**Crystals of three elements: minimum direct gaps**

We calculated the minimum direct gaps of 11 crystals of three elements. The method was PBE. The program was VASP. The results are collected in the table below. Keep in mind how the structures were prepared. They were relaxed earlier with PBEsol. One column is different from the others. The mean atomic mass comes from the formula, not from the calculations.

```
crystal             minimum direct gap (eV)  mean atomic mass (u)
Si2GeN4 (Pm)                           3.75                 26.40
LiCoO2 (R-3m)                          1.14                 24.47
Na2Be2O3 (P2_1/c)                      4.44                 16.00
BaHfN2 (R3m)                           2.32                 85.96
Na2BeO2 (I4/mmm)                       2.59                 17.40
ZnSe2O5 (Pbcn)                         3.11                 37.91
Si3CO8 (R3m)                           5.05                 18.69
CsScCl4 (P4_2/nmc)                     4.62                 53.28
Sc2InN3 (Immm)                         1.64                 41.13
HfGeO4 (C2/m)                          3.79                 52.52
AlBN2 (R3m)                            3.94                 16.45
```

Which crystal has the largest minimum direct gap? The answer is Si3CO8, with 5.05 eV. The smallest minimum direct gap is found for LiCoO2, with 1.14 eV. Sorting the crystals by minimum direct gap does not sort them by mean atomic mass. No clear link between the two appears here.